# Calculated surface energy, mean nearest-neighbour distance, electron affinity and band gap of films with (110) faces

Given below are surface energy, mean nearest-neighbour distance, electron affinity and band gap of 11 films with (110) faces, as calculated with PBEsol using GPAW 26.7.0.

```json
[
  {"crystal": "Rb2IBr(110)", "crystal structure": "P4/mmm", "film": "14.2 Å", "surface energy (J/m²)": 0.08, "mean nearest-neighbour distance (Å)": 3.47, "electron affinity (eV)": 1.734, "band gap (eV)": 4.019},
  {"crystal": "SrTe(110)", "crystal structure": "rock salt", "film": "18.7 Å", "surface energy (J/m²)": 0.64, "mean nearest-neighbour distance (Å)": 3.26, "electron affinity (eV)": 2.789, "band gap (eV)": 1.383},
  {"crystal": "KCl(110)", "crystal structure": "rock salt", "film": "13.3 Å", "surface energy (J/m²)": 0.27, "mean nearest-neighbour distance (Å)": 3.06, "electron affinity (eV)": 1.363, "band gap (eV)": 4.469},
  {"crystal": "CaTe(110)", "crystal structure": "rock salt", "film": "8.9 Å", "surface energy (J/m²)": 0.66, "mean nearest-neighbour distance (Å)": 3.05, "electron affinity (eV)": 2.902, "band gap (eV)": 1.529},
  {"crystal": "HgTe(110)", "crystal structure": "zinc blende", "film": "4.6 Å", "surface energy (J/m²)": 0.15, "mean nearest-neighbour distance (Å)": 2.74, "electron affinity (eV)": 3.680, "band gap (eV)": 1.324},
  {"crystal": "InAgSe2(110)", "crystal structure": "I-42d", "film": "8.6 Å", "surface energy (J/m²)": 0.33, "mean nearest-neighbour distance (Å)": 2.55, "electron affinity (eV)": 4.550, "band gap (eV)": 1.065},
  {"crystal": "Cs2NaFeF6(110)", "crystal structure": "Fm-3m", "film": "12.3 Å", "surface energy (J/m²)": 0.37, "mean nearest-neighbour distance (Å)": 2.19, "electron affinity (eV)": 4.757, "band gap (eV)": 0.938},
  {"crystal": "GaB2As3(110)", "crystal structure": "Cmc2_1", "film": "16.1 Å", "surface energy (J/m²)": 0.94, "mean nearest-neighbour distance (Å)": 2.12, "electron affinity (eV)": 4.016, "band gap (eV)": 0.714},
  {"crystal": "CdO(110)", "crystal structure": "zinc blende", "film": "3.6 Å", "surface energy (J/m²)": 0.73, "mean nearest-neighbour distance (Å)": 2.07, "electron affinity (eV)": 4.776, "band gap (eV)": 0.983},
  {"crystal": "ZnO(110)", "crystal structure": "zinc blende", "film": "9.7 Å", "surface energy (J/m²)": 1.05, "mean nearest-neighbour distance (Å)": 1.92, "electron affinity (eV)": 4.904, "band gap (eV)": 1.125},
  {"crystal": "Sc2Si2O7(110)", "crystal structure": "C2/m", "film": "15.2 Å", "surface energy (J/m²)": 0.97, "mean nearest-neighbour distance (Å)": 1.72, "electron affinity (eV)": 3.141, "band gap (eV)": 4.095}
]
```

ZnO(110) has the largest electron affinity in the table, at 4.904 eV. KCl(110) has the smallest, at 1.363 eV. A larger band gap mostly goes with a smaller electron affinity here. Against this trend, the electron affinity of ZnO(110) (4.904 eV) is larger than that of GaB2As3(110) (4.016 eV), even though the band gap of ZnO(110) (1.125 eV) is larger than that of GaB2As3(110) (0.714 eV). One more exception concerns Sc2Si2O7(110) and SrTe(110). The band gap is larger for Sc2Si2O7(110) (4.095 eV) than for SrTe(110) (1.383 eV), while the electron affinity of Sc2Si2O7(110) (3.141 eV) is larger than that of SrTe(110) (2.789 eV).